The table below gives the lattice parameter a, band gap and formation energy of 10 crystals of space group I-4. All values were obtained from rev-vdW-DF2 calculations carried out in CP2K.

```
crystal,a (Å),band gap (eV),formation energy (eV/atom)
Ge5SnN8,6.99,1.1,0.03
SiGe5N8,6.85,1.9,-0.24
GaIn2SbAs4,6.17,0.0,-0.01
Cu2ZnSnS4,5.47,0.0,-0.54
Cu2ZnSnSe4,5.77,0.0,-0.35
ZnIn2Te4,6.22,0.8,-0.45
ZnGaInTe4,6.09,0.9,-0.45
Si5GeC4,7.27,0.9,0.06
ZnCdSn2As4,6.08,0.0,-0.11
Mg2SiSnAs4,6.05,0.8,-0.27
```

Values of the formation energy range from -0.54 eV/atom for Cu2ZnSnS4 to 0.06 eV/atom for Si5GeC4. A higher formation energy is, on the whole, accompanied by a larger lattice parameter a. The comparison of ZnCdSn2As4 with ZnIn2Te4 runs counter to this trend. Although ZnCdSn2As4 has the higher formation energy of the two (-0.11 eV/atom against -0.45 eV/atom), its lattice parameter a is smaller (6.08 Å against 6.22 Å).